**Results for crystals that contain bismuth, maximum zone-centre phonon frequency without LO shift and density**

For 11 crystals that contain bismuth, maximum zone-centre phonon frequency without LO shift and density were computed with r2SCAN, using the unnamed plane-wave code, and are collected below. Unlike the other columns, the mean atomic mass was not obtained from the calculations. It follows from the formula.

| crystal | max. phonon at Γ, no LO shift (cm⁻¹) | mean atomic mass (u) | density (g/cm³) |
|---|---|---|---|
| TlBiSe2 (R-3m) | 147.8 | 143 | 7.9 |
| AlGaBiAs (P3m1) | 349.8 | 95 | 5.8 |
| CrBiO3 (R32) | 618.5 | 62 | 8.0 |
| GaBi (zinc blende) | 183.4 | 139 | 7.2 |
| Cd2Ag3BiO6 (C2/m) | 578.5 | 71 | 7.5 |
| LaIn2BiO6 (R32) | 641.2 | 67 | 8.0 |
| Mg2Bi (P6/mmm) | 252.1 | 86 | 5.5 |
| NiBi (NiAs type) | 208.9 | 134 | 11.6 |
| AlGa3Bi2As2 (Cm) | 346.9 | 100 | 6.2 |
| CuBiS2 (Pnma) | 321.0 | 84 | 6.4 |
| In4BiSb3 (P-43m) | 168.3 | 129 | 6.0 |

Of all entries, NiBi comes out with the highest density (11.6 g/cm³) and Mg2Bi with the lowest density (5.5 g/cm³). For this set, maximum zone-centre phonon frequency without LO shift shows no obvious dependence on density. Although TlBiSe2 and CrBiO3 hardly differ in density (7.9 g/cm³ versus 8.0 g/cm³), their maximum zone-centre phonon frequency without LO shift values, 147.8 cm⁻¹ and 618.5 cm⁻¹, are clearly different.